Below are the surface energy and density of states near the Fermi level of 9 films with (100) faces. Every value was computed with r2SCAN+SOC using the unnamed plane-wave code.

| crystal | crystal structure | film | surface energy (J/m²) | DOS within 0.2 eV of the Fermi level (states/eV per atom) |
|---|---|---|---|---|
| Zr2TaGe2(100) | P4/mbm | 6.9 Å | 2.46 | 0.902 |
| Ta4W(100) | I4/m | 3.6 Å | 3.10 | 1.320 |
| LaMg2Zn2(100) | I4/mmm | 8.6 Å | 0.98 | 0.746 |
| RuSn2(100) | I4/mcm | 12.7 Å | 1.13 | 0.690 |
| YScSb(100) | P4/nmm | 10.7 Å | 1.23 | 1.085 |
| Hf2In5(100) | P4/mbm | 5.1 Å | 1.05 | 0.654 |
| VRh8(100) | I4/mmm | 8.0 Å | 2.63 | 1.139 |
| ZnGaCuIr(100) | I-4m2 | 3.8 Å | 1.41 | 0.373 |
| BaAg2Ge2(100) | I4/mmm | 6.8 Å | 0.85 | 0.418 |

There is a general tendency here: where the density of states near the Fermi level is higher, the surface energy is usually higher as well. Comparing LaMg2Zn2(100) and ZnGaCuIr(100) shows an exception. The density of states near the Fermi level is higher for LaMg2Zn2(100) (0.746 states/eV per atom) than for ZnGaCuIr(100) (0.373 states/eV per atom). The surface energy, however, is lower for LaMg2Zn2(100) (0.98 J/m²) than for ZnGaCuIr(100) (1.41 J/m²). The density of states near the Fermi level is highest for Ta4W(100) and lowest for ZnGaCuIr(100), at 1.320 states/eV per atom and 0.373 states/eV per atom respectively.